### Results for crystals of space group P-62m: mean nearest-neighbour distance, density of states near the Fermi level and formation energy

This table collects calculated mean nearest-neighbour distance, density of states near the Fermi level and formation energy for 9 crystals of space group P-62m, obtained with r2SCAN in VASP 6.6.1. The column for mean atomic mass is derived from the formula alone.

| crystal | mean nearest-neighbour distance (Å) | DOS within 0.2 eV of the Fermi level (states/eV per atom) | formation energy (eV/atom) | mean atomic mass (u) |
|---|---|---|---|---|
| Lu8Te | 3.2167 | 0.839 | -0.33 | 169.7 |
| CaAgGe | 2.8523 | 0.477 | -0.45 | 73.5 |
| LuPtSn | 2.8426 | 0.292 | -1.14 | 162.9 |
| LaZnNi | 2.7438 | 0.696 | -0.37 | 87.7 |
| HfRhSn | 2.7202 | 0.470 | -0.59 | 133.4 |
| ZrAlNi | 2.5709 | 0.458 | -0.69 | 59.0 |
| Pt2Si | 2.4124 | 0.194 | -0.64 | 139.4 |
| Hg2SnF6 | 2.1335 | 0.092 | -1.92 | 70.4 |
| TaN | 2.0849 | 0.086 | -1.37 | 97.5 |

As a tendency, the mean nearest-neighbour distance grows with the density of states near the Fermi level across these crystals. Against this tendency, HfRhSn combines a higher density of states near the Fermi level than LuPtSn (0.470 states/eV per atom against 0.292 states/eV per atom) with a mean nearest-neighbour distance that is smaller (2.7202 Å against 2.8426 Å).